# Fermi velocity and formation energy of crystals that contain nickel

The table below lists the Fermi velocity and formation energy of 7 crystals that contain nickel, all calculated with SCAN+rVV10 in VASP.

\begin{tabular}{lrrr}
\hline
crystal & structure & mean Fermi velocity (×10⁵ m/s) & formation energy (eV/atom) \\
\hline
FeNiPt2 & P2/m & 4.746 & -0.2832 \\
InNiAuSn & P3m1 & 8.403 & -0.2793 \\
NiAuSnSb & P3m1 & 7.659 & -0.2583 \\
FeNiPd2 & P2/m & 4.506 & -0.0817 \\
NiAuPdSn & P3m1 & 4.975 & -0.0792 \\
FeCo2Ni & P2/m & 3.589 & -0.0763 \\
NiRh2 & Immm & 2.927 & 0.0533 \\
\hline
\end{tabular}

In most cases, the crystals with a higher formation energy show a lower Fermi velocity. Exceptions exist. Take NiAuSnSb: its formation energy, -0.2583 eV/atom, is higher than that of FeNiPt2, -0.2832 eV/atom. Yet its Fermi velocity, 7.659 ×10⁵ m/s, is higher than that of FeNiPt2, 4.746 ×10⁵ m/s. A similar formation energy does not guarantee a similar Fermi velocity. For FeNiPt2 the values are -0.2832 eV/atom and 4.746 ×10⁵ m/s, for InNiAuSn they are -0.2793 eV/atom and 8.403 ×10⁵ m/s.